The table lists the band gap, electron affinity and ionisation energy of 14 films that contain magnesium, calculated with HSE06@PBE in GPAW. The crystal structures were relaxed beforehand with PBEsol.

```
crystal,crystal structure,film,band gap (eV),electron affinity (eV),ionisation energy (eV)
Mg2Si(111),antifluorite,14.6 Å,0.9,2.625,3.520
CaMg2Bi2(11-20),P-3m1,4.7 Å,1.7,3.070,4.760
Mg3P2(11-20),P-3m1,10.3 Å,1.5,3.263,4.773
Mg3Te2Se(110),–,"12 Å, Se at the surface",1.3,3.696,5.013
Mg4ZnO5(100),C2/m,17.2 Å,1.8,3.875,5.664
MgSiN2(100),Pna2_1,13.2 Å,3.6,2.159,5.721
MgO(110),rock salt,4.5 Å,2.9,2.848,5.742
Mg3HgTe3S(11-20),P3m1,4.5 Å,3.2,2.970,6.121
MgSe(10-10),wurtzite,7.3 Å,3.7,3.249,6.947
MgZn3S4(100),Pmn2_1,9.6 Å,3.9,3.007,6.949
MgZn3Se2S2(11-20),P3m1,3.9 Å,4.1,2.959,7.016
MgCdSnO4(010),–,"10 Å, Mg at the surface",2.7,5.039,7.753
Mg3H2Cl4(100),I4/mmm,10.9 Å,5.4,2.925,8.310
MgF2(100),rutile,6.9 Å,8.7,2.617,11.313
```

Of all entries, MgF2(100) has the largest band gap (8.7 eV) and Mg2Si(111) the smallest (0.9 eV). Across the table, the band gap tends to be larger in crystals whose ionisation energy is higher. Compare MgCdSnO4(010) and MgSiN2(100): the ionisation energy is 7.753 eV for MgCdSnO4(010) and 5.721 eV for MgSiN2(100), while the band gap is 2.7 eV and 3.6 eV. So the crystal with the higher ionisation energy here has the smaller band gap. Mg3Te2Se(110) and CaMg2Bi2(11-20) also break the tendency: Mg3Te2Se(110) has the higher ionisation energy (5.013 eV against 4.760 eV), yet its band gap is smaller (1.3 eV against 1.7 eV).